The values below are volume per atom and density of states near the Fermi level of 11 crystals that contain rhodium, computed with LDA as implemented in SIESTA. The mean atomic mass is not a calculated result but follows from the formula. LDA usually underestimates volumes slightly, so the resulting densities are slightly too high.

```
crystal     structure  volume per atom (Å³)  DOS within 0.2 eV of the Fermi level (states/eV per atom)  mean atomic mass (u)
NbCo2Rh        P4/mmm                 12.22                                                      0.882                  78.4
NiRh3           P-6m2                 12.64                                                      1.767                  91.9
VRh            P4/mmm                 12.94                                                      1.051                  76.9
RhRu3            Pmm2                 13.17                                                      0.852                 101.5
Al4AgRhRu2       R-3m                 13.37                                                      0.365                  65.1
Al3PtRhIr        P4mm                 13.42                                                      0.235                  95.2
RhIr             R-3m                 13.50                                                      1.089                 147.6
AuRh3            Cmmm                 14.16                                                      1.625                 126.4
HfRh        CsCl type                 16.38                                                      0.870                 140.7
In3Rh2          P-3m1                 18.55                                                      0.634                 110.1
RhPb           P6/mmm                 20.39                                                      0.360                 155.1
```

The largest volume per atom in the table belongs to RhPb (20.39 Å³), the smallest to NbCo2Rh (12.22 Å³). Where the mean atomic mass is higher, the volume per atom is usually larger too. The tendency does not hold for NiRh3 and Al4AgRhRu2. With 91.9 u against 65.1 u, NiRh3 leads in mean atomic mass, while its volume per atom of 12.64 Å³ is smaller than the 13.37 Å³ of Al4AgRhRu2. Likewise, RhIr has a higher mean atomic mass than In3Rh2, with 147.6 u against 110.1 u, and yet the volume per atom of RhIr, at 13.50 Å³, is smaller than the value of 18.55 Å³ for In3Rh2.